**Work function and density of states near the Fermi level for single layers that contain selenium, as calculated**

The following table holds 8 single layers that contain selenium. For each of them the work function and density of states near the Fermi level were calculated with r2SCAN, and the program used was GPAW. Before these calculations, the structures were relaxed with a different method, LDA.

```
crystal   work function (eV)  DOS within 0.2 eV of the Fermi level (states/eV per atom)
ZrSnSe4                 6.02                                                       0.15
HfSnSe4                 5.94                                                       0.15
TiSeS                   5.47                                                       0.22
Ti2Se3S                 5.42                                                       0.20
Ga2TeSe2                5.41                                                       0.23
TaSnSe4                 5.30                                                       0.38
WSnSe4                  5.24                                                       0.38
ReWSe4                  4.28                                                       0.35
```

Crystals with a higher density of states near the Fermi level mostly have a smaller work function. TaSnSe4 and ReWSe4 go against this. Although TaSnSe4 has the higher density of states near the Fermi level of the two (0.38 states/eV per atom and 0.35 states/eV per atom), its work function of 5.30 eV is larger than the 4.28 eV of ReWSe4.